Worked example on crystals of space group Pm that contain silicon: volume per atom and lattice parameter c

The table below listed the volume per atom and lattice parameter c of 9 crystals of space group Pm that contain silicon, all calculated with HSE06 in the unnamed plane-wave code.

| crystal | volume per atom (Å³) | c (Å) |
|---|---|---|
| MgMnCu4Si2S8 | 18.93 | 6.46 |
| HfTi2WSi4 | 14.90 | 6.47 |
| HfTi2MoSi4 | 14.94 | 6.50 |
| ZrHfTi2Si4 | 15.91 | 6.70 |
| HfTi2NiSi4 | 15.17 | 6.83 |
| Si5SnN8 | 11.27 | 7.85 |
| Si3Ge2SnN8 | 11.94 | 7.97 |
| Si2Ge3SnN8 | 12.27 | 8.05 |
| SiGe4SnN8 | 12.58 | 8.11 |

In this set, the volume per atom ranged from 11.27 Å³ for Si5SnN8 to 18.93 Å³ for MgMnCu4Si2S8. Crystals with a larger lattice parameter c mostly had a smaller volume per atom, though the tendency was not strict. For SiGe4SnN8 compared with Si5SnN8, the tendency was reversed. The lattice parameter c was 8.11 Å against 7.85 Å, while the volume per atom was 12.58 Å³ against 11.27 Å³, so SiGe4SnN8 had the larger lattice parameter c and still the larger volume per atom. Averaged over the 4 crystals that contain tin, the volume per atom was 12.02 Å³. The remaining crystals averaged 15.97 Å³. A useful comparison was that of MgMnCu4Si2S8 with HfTi2MoSi4. Their lattice parameters c of 6.46 Å and 6.50 Å were almost equal, while their volumes per atom of 18.93 Å³ and 14.94 Å³ were not.

Calculations of this kind did not show whether all of these crystals can be made, and some of them exist only on paper.